Here you find calculated formation energy, volume per atom and density for 10 crystals that contain hafnium. The method is BEEF-vdW, and the program is VASP 6.6.1.

```
crystal,structure,formation energy (eV/atom),volume per atom (Å³),density (g/cm³)
ZrHfO4,Pc,-3.5399,11.9,7.738
HfSiO4,I4_1/amd,-3.2348,11.0,6.812
HfTiO,P2/m,-1.7360,14.0,9.553
Hf3CN2,Immm,-1.5141,12.0,13.278
HfNb3N4,I4/mmm,-1.1050,11.1,9.626
HfTaVN3,P-6,-1.0408,11.2,11.190
ZrHf2C3,I4/mmm,-0.9773,12.7,10.530
HfWN2,P-6,-0.9345,11.7,13.844
HfRuSi,Pnma,-0.8937,15.9,10.689
HfWSi,Pnma,-0.6113,16.6,12.996
```

- Compare the density and formation energy columns. Mostly, where the density is higher, the formation energy is higher too.
- Take Hf3CN2 and ZrHf2C3. The density of Hf3CN2 is higher (13.278 g/cm³ vs. 10.530 g/cm³), but its formation energy is lower (−1.5141 eV/atom vs. −0.9773 eV/atom). This goes against the trend.
- Split the table into two groups. The 3 crystals that contain oxygen have a mean density of 8.034 g/cm³. The rest have a mean of 11.736 g/cm³.
- The density is highest for HfWN2 (13.844 g/cm³) and lowest for HfSiO4 (6.812 g/cm³).